## Crystals that contain aluminium: volume per atom and minimum direct gap

For 12 crystals that contain aluminium, I calculated volume per atom and minimum direct gap with r2SCAN+rVV10 in VASP 6.6.1, and the table collects them.

| crystal | volume per atom (Å³) | minimum direct gap (eV) |
|---|---|---|
| AlGaIn2As4 (P-42m) | 25.3 | 0.774 |
| SrAlSiH (P3m1) | 18.9 | 1.495 |
| Al2B4P3N3 (Amm2) | 14.0 | 1.550 |
| LiAlTe2 (P3m1) | 26.2 | 1.561 |
| Al2AsP (Pmn2_1) | 21.5 | 1.670 |
| LaAlPbO4 (I4mm) | 12.7 | 2.768 |
| AlBN2 (Cmm2) | 11.6 | 2.927 |
| AlBN2 (P-62m) | 11.1 | 3.268 |
| AlB2N3 (Fmm2) | 10.0 | 4.184 |
| Al5GaN6 (P31m) | 10.5 | 4.429 |
| AlN (wurtzite) | 10.4 | 4.923 |
| AlHO2 (Pmn2_1) | 7.0 | 6.981 |

Mostly, the crystals with a larger minimum direct gap show a smaller volume per atom. Not every crystal follows the trend. For LiAlTe2 the minimum direct gap is 1.561 eV, larger than the 1.495 eV of SrAlSiH, and still its volume per atom (26.2 Å³) is larger than that of SrAlSiH (18.9 Å³). The same thing happens with Al2AsP and Al2B4P3N3. Although Al2AsP has a larger minimum direct gap (1.670 eV vs. 1.550 eV), its volume per atom is larger, with 21.5 Å³ for Al2AsP against 14.0 Å³ for Al2B4P3N3. Of all entries, LiAlTe2 shows the largest volume per atom, 26.2 Å³, and AlHO2 the smallest, 7.0 Å³.